Films that contain oxygen: minimum direct gap, electron affinity and ionisation energy

This table collects calculated minimum direct gap, electron affinity and ionisation energy for 12 films that contain oxygen, obtained with PBE+D3(BJ) as implemented in VASP 6.6.1. With PBE, the crystal structures had been relaxed prior to the calculations reported here.

| crystal | crystal structure | film | minimum direct gap (eV) | electron affinity (eV) | ionisation energy (eV) |
|---|---|---|---|---|---|
| Sn3PbO8(010) | Cmmm | 10.4 Å | 0.278 | 6.963 | 7.2 |
| Cs2O(11-20) | R-3m | 6.4 Å | 0.629 | 1.630 | 2.3 |
| MgZnO2(11-20) | R-3m | 6.1 Å | 1.022 | 3.892 | 4.9 |
| NaAgO(110) | half-Heusler | 4.0 Å | 1.506 | 4.081 | 4.8 |
| LaSO(110) | Cmce | 5.4 Å | 2.171 | 1.960 | 4.1 |
| CsNa2BO3(100) | Pmmn | 11.7 Å | 2.273 | 1.797 | 4.0 |
| CaO(110) | rock salt | 3.4 Å | 2.310 | 1.506 | 3.8 |
| SiO2(001) | rutile | 12.1 Å | 2.418 | 4.293 | 6.7 |
| RbLuSO(11-20) | R3m | 7.4 Å | 2.458 | 1.820 | 4.3 |
| MgSiO3(100) | C2/m | 5.2 Å | 2.811 | 3.563 | 6.3 |
| LaAlO3(100) | I4/mcm | 5.4 Å | 3.626 | 2.106 | 5.7 |
| LiAlO2(001) | P4_12_12 | 9.4 Å | 3.807 | 2.487 | 6.3 |

For minimum direct gap, the extremes are LiAlO2(001) with 3.807 eV and Sn3PbO8(010) with 0.278 eV. No clear connection between minimum direct gap and ionisation energy appears in these data.